For 12 crystals of space group R3, the density, minimum direct gap and lattice parameter a were calculated with vdW-DF-cx using SIESTA 5.4.2, and the results are collected in the table below. The calculations do not produce the mean atomic mass, which is determined by the formula of each crystal.

\begin{tabular}{lrrrr}
\hline
crystal & density (g/cm³) & mean atomic mass (u) & minimum direct gap (eV) & a (Å) \\
\hline
Sc2Br3Cl3 & 3.41 & 54.5 & 3.1 & 6.420 \\
NaLiTaNbO6 & 5.80 & 40.0 & 3.1 & 5.367 \\
Li2TaSbO6 & 6.40 & 41.3 & 3.0 & 5.195 \\
Al6AsP5 & 2.54 & 32.6 & 2.3 & 6.780 \\
GaIn3O6 & 6.95 & 51.0 & 1.3 & 5.443 \\
Ga6AsP5 & 4.22 & 54.0 & 1.2 & 6.763 \\
Ag3SI & 6.97 & 96.5 & 1.1 & 6.908 \\
Sc2GaInSe6 & 5.16 & 74.8 & 1.1 & 6.776 \\
Ag3SBr & 6.59 & 87.1 & 1.0 & 6.774 \\
GaAsP2Se6 & 4.53 & 68.0 & 0.8 & 6.648 \\
In6AsP5 & 4.77 & 76.6 & 0.4 & 7.299 \\
GaIn3S6 & 4.67 & 60.7 & 0.4 & 6.544 \\
\hline
\end{tabular}

The mean atomic mass and the minimum direct gap broadly move in opposite directions: crystals with a higher mean atomic mass mostly show a smaller minimum direct gap. Compare Ag3SI with GaIn3S6: the former has the higher mean atomic mass, at 96.5 u against 60.7 u, but its minimum direct gap of 1.1 eV is larger than the 0.4 eV of GaIn3S6. Although the mean atomic mass of Sc2Br3Cl3 (54.5 u) is close to that of Ga6AsP5 (54.0 u), their minimum direct gap differs markedly: 3.1 eV against 1.2 eV.

These results say nothing about whether every crystal listed can actually be made. Some are known only as calculated structures.